Calculated density and mean nearest-neighbour distance of crystals that contain tellurium

The table below lists the density and mean nearest-neighbour distance of 10 crystals that contain tellurium, which I calculated with PET-OMat-S in UPET 0.3.1. The column with the mean atomic mass needs no calculation, since the formula already fixes it.

\begin{tabular}{lrrrr}
\hline
crystal & structure & mean atomic mass (u) & density (g/cm³) & mean nearest-neighbour distance (Å) \\
\hline
CoPb2TeO6 & Fm-3m & 69.69 & 8.71 & 2.147 \\
CoTe2 & Pnnm & 104.71 & 7.91 & 2.579 \\
CoPd3Te2S2 & P3m1 & 87.19 & 7.90 & 2.580 \\
Ti5Te2Se2 & C2/m & 72.50 & 6.03 & 2.653 \\
MgMnTeSe & Cm & 71.45 & 5.13 & 2.799 \\
TeSe3 & Cmmm & 91.13 & 6.00 & 2.861 \\
CdTe & R3m & 120.00 & 5.48 & 2.869 \\
Cu3SbTe4 & Pm-3m & 102.85 & 7.17 & 2.877 \\
In3SbTe5Se & Cm & 118.32 & 5.91 & 2.890 \\
Ba4Te3S & Pm-3m & 120.52 & 4.75 & 3.479 \\
\hline
\end{tabular}

Where the density is higher, the mean nearest-neighbour distance is mostly smaller. Not every pair fits. For Cu3SbTe4 and MgMnTeSe the density is 7.17 g/cm³ and 5.13 g/cm³, the mean nearest-neighbour distance 2.877 Å and 2.799 Å, so Cu3SbTe4 has the larger mean nearest-neighbour distance in spite of its higher density. If we sort the table by mean nearest-neighbour distance, CoPb2TeO6 comes at one end with 2.147 Å and Ba4Te3S at the other with 3.479 Å.